## Crystals of space group R-3m that contain selenium: volume per atom and density

Using SIESTA with LDA, we computed the volume per atom and density of 11 crystals of space group R-3m that contain selenium. The table gives the values. The column for mean atomic mass came from the formula alone, not from the calculations. With LDA, volumes usually come out slightly too small and densities slightly too high.

| crystal | mean atomic mass (u) | volume per atom (Å³) | density (g/cm³) |
|---|---|---|---|
| Al2HgSe2 | 82 | 25.87 | 5.3 |
| NaInSe2 | 74 | 23.14 | 5.3 |
| Sn2SeS | 87 | 24.95 | 5.8 |
| GeSnSe2 | 87 | 24.06 | 6.0 |
| CaPbSe2 | 101 | 26.54 | 6.3 |
| Sn5Te3Se2 | 113 | 28.94 | 6.5 |
| SrPbSe2 | 113 | 28.74 | 6.5 |
| MgPbSe2 | 97 | 24.12 | 6.7 |
| AgAsSe2 | 85 | 20.25 | 7.0 |
| AgSbSe2 | 97 | 22.42 | 7.2 |
| Sn3Pb4Se7 | 124 | 27.35 | 7.5 |

At the top of the range for volume per atom was Sn5Te3Se2 with 28.94 Å³. At the bottom was AgAsSe2 with 20.25 Å³. On the whole, the volume per atom tended to be larger where the mean atomic mass was higher. AgSbSe2 and Al2HgSe2 went against the tendency. The mean atomic mass was higher for AgSbSe2 (97 u) than for Al2HgSe2 (82 u), while the volume per atom of AgSbSe2 (22.42 Å³) was smaller than that of Al2HgSe2 (25.87 Å³). The volume per atom rose steadily along MgPbSe2 24.12 Å³, CaPbSe2 26.54 Å³, SrPbSe2 28.74 Å³, a series in which one element was replaced by the next one down its group. The mean volume per atom was 26.69 Å³ among the 4 crystals that contain lead and 24.23 Å³ among the rest.